The table below lists the formation energy and effective hole mass of 9 crystals that contain mercury, all calculated with PBEsol in VASP.

```
crystal,structure,formation energy (eV/atom),hole mass (mₑ)
Cd4HgS5,Cm,-0.5292,0.21
Mg3Zn3CdHg5S12,P31m,-0.6529,0.29
Be2HgTe2Se,Imm2,-0.3039,0.22
Ba2CdHgO4,Pmn2_1,-1.7049,1.85
Mg4Hg2SeS5,P3m1,-0.9932,0.22
Cd5HgSe3S3,Cm,-0.5141,0.16
Li2HgSiTeSe3,P1,-0.6246,0.70
ZnCd3HgTe5,Cm,-0.3293,0.09
Mg5Cd6HgTe6S6,P31m,-0.6465,0.28
```

If we compare two crystals, the one with the larger effective hole mass will in most cases have the lower formation energy. One exception: Li2HgSiTeSe3 has a larger effective hole mass than Mg4Hg2SeS5 (0.70 mₑ against 0.22 mₑ), while its formation energy is higher (-0.6246 eV/atom against -0.9932 eV/atom). Be2HgTe2Se and Cd5HgSe3S3 also go against the tendency. Although Be2HgTe2Se has the larger effective hole mass (0.22 mₑ compared with 0.16 mₑ), its formation energy (-0.3039 eV/atom) is higher than that of Cd5HgSe3S3 (-0.5141 eV/atom). The formation energy ranges from -1.7049 eV/atom for Ba2CdHgO4 up to -0.3039 eV/atom for Be2HgTe2Se. The mean formation energy is -0.4761 eV/atom for the 4 crystals that contain tellurium and -0.8789 eV/atom for all the others.

Keep in mind that such calculations cannot show whether every one of these crystals can be made, and some are known only on paper.